For 10 indium-doped crystals, the table gives the distance to the site's neighbours and change in volume per atom as calculated with PET-OMat-S in UPET 0.3.1.

```
crystal     crystal structure                                                             defect  mean distance to neighbours (Å)  change in volume (%)
Al2O3                    R-3c                                         In-doped, cell of 40 atoms                            2.132                   3.1
BaSrTiSnO6                I-4                                         In-doped, cell of 40 atoms                            2.141                   2.3
LiNbO3                    R3c                                         In-doped, cell of 40 atoms                            2.158                   1.7
SiPbC2                  P-4m2                                         In-doped, cell of 32 atoms                            2.227                  −0.6
Hf2SiGeO8                 I-4                                         In-doped, cell of 24 atoms                            2.302                   2.2
CoNiSi4                P4/mmm  In-doped, −1% biaxial strain in the (001) plane, cell of 24 atoms                            2.466                   3.0
Zn5SeS4                   R3m                                         In-doped, cell of 40 atoms                            2.557                   1.2
Au2Pb             cubic Laves                                         In-doped, cell of 24 atoms                            2.840                   1.2
Ga5Pd                  I4/mcm                                         In-doped, cell of 24 atoms                            2.891                   5.2
Ge2TeSe                  P3m1                                         In-doped, cell of 36 atoms                            3.055                   0.3
```

The change in volume per atom and the distance to the site's neighbours show no clear relation in this table. The change in volume per atom ranges from −0.6 % for In-doped SiPbC2 to 5.2 % for In-doped Ga5Pd.